**Table of distance to the site's neighbours, change in volume per atom and substitution energy for gallium-doped crystals that contain germanium**

13 gallium-doped crystals that contain germanium. Columns: distance to the site's neighbours, change in volume per atom and substitution energy. Values calculated with PBE, run in VASP 6.6.1.

| crystal | crystal structure | defect | mean distance to neighbours (Å) | change in volume (%) | substitution energy (eV) |
|---|---|---|---|---|---|
| Ta5Ge3 | I4/mcm | Ga-doped, cell of 32 atoms | 2.6642 | 0.024 | 0.0 |
| Si4GeC3 | I-42m | Ga-doped, cell of 32 atoms | 2.0824 | 0.802 | 1.0 |
| Si2GeSn | P3m1 | Ga-doped, cell of 36 atoms | 2.5436 | 0.057 | 0.1 |
| GeSnSe4 | I-4 | Ga-doped, cell of 30 atoms | 2.4511 | -3.191 | 0.3 |
| SiGe | P-3m1 | Ga-doped, −1.2% biaxial strain in the (0001) plane, cell of 32 atoms | 2.3908 | 0.487 | 0.2 |
| Zn3Si2GeN6 | P31m | Ga-doped, cell of 36 atoms | 1.9989 | 0.783 | 1.1 |
| Si9Ge | Cm | Ga-doped, cell of 30 atoms | 2.4076 | 0.532 | 0.6 |
| SiGeO4 | P2_12_12 | Ga-doped, cell of 24 atoms | 1.9694 | 1.267 | 1.1 |
| SiGe2Sn | R3m | Ga-doped, cell of 28 atoms | 2.5188 | -0.010 | -0.3 |
| Si3Ge3N8 | R-3m | Ga-doped, cell of 28 atoms | 2.0384 | 0.460 | 0.8 |
| Si7Ge | Cm | Ga-doped, cell of 32 atoms | 2.4022 | 0.017 | 0.5 |
| ZnGeAsP | R3m | Ga-doped, cell of 28 atoms | 2.4357 | 0.571 | -0.3 |
| Si4Ge | R-3m | Ga-doped, cell of 30 atoms | 2.4245 | 0.009 | 0.5 |

Where the distance to the site's neighbours is larger, the change in volume per atom is mostly smaller. Counterexample: distance to the site's neighbours of Ga-doped Ta5Ge3 is larger than that of Ga-doped GeSnSe4 (2.6642 Å, 2.4511 Å), yet the change in volume per atom of Ga-doped Ta5Ge3 is larger (0.024 %, -3.191 %). Ga-doped SiGeO4 has the largest change in volume per atom in the table, 1.267 %. Ga-doped GeSnSe4 has the smallest, -3.191 %. Ga-doped GeSnSe4 and Ga-doped Si4Ge: nearly equal distance to the site's neighbours (2.4511 Å, 2.4245 Å), clearly different change in volume per atom (-3.191 %, 0.009 %). Averaged over the 3 crystals that contain tin, the change in volume per atom is -1.048 %. Over the rest it is 0.495 %. All defects are neutral, and defect energies are given for exchange of atoms with the pure elements.